### Crystals of space group P3m1, Young's modulus, elastic constant C44 and maximum zone-centre phonon frequency without LO shift from calculation

Table contents: Young's modulus, elastic constant C44 and maximum zone-centre phonon frequency without LO shift of 14 crystals of space group P3m1, from SevenNet-0 calculations performed with SevenNet.

| crystal | Young's modulus (GPa) | C44 (GPa) | max. phonon at Γ, no LO shift (cm⁻¹) |
|---|---|---|---|
| WSiC2 | 92.3 | 9 | 814 |
| Mg5HgSe2S4 | 42.1 | 14 | 337 |
| Mg3Se2S | 46.3 | 14 | 330 |
| Zn6Hg2SeS7 | 62.0 | 20 | 302 |
| Al3NiPt | 104.3 | 31 | 314 |
| Al2GaNi2 | 107.5 | 34 | 307 |
| Al3CoNiRh | 113.1 | 35 | 279 |
| GaBP2 | 111.0 | 39 | 600 |
| ScGaIn4N6 | 128.5 | 45 | 620 |
| CoPdPt | 174.2 | 51 | 232 |
| HfWC | 206.1 | 68 | 528 |
| Fe8W3Mo | 232.9 | 69 | 421 |
| TiNbWN3 | 175.3 | 98 | 634 |
| Zr2HfTi3N6 | 289.8 | 154 | 553 |

In most cases the elastic constant C44 is higher where the Young's modulus is higher. Compared with Mg5HgSe2S4, WSiC2 has a higher Young's modulus (92.3 GPa against 42.1 GPa), while its elastic constant C44 is lower (9 GPa against 14 GPa).

The elastic constant C44 averages 99 GPa over the 3 entries that contain nitrogen and 35 GPa over all other entries. Zr2HfTi3N6 has the highest elastic constant C44 in the table (154 GPa), and WSiC2 has the lowest elastic constant C44 (9 GPa).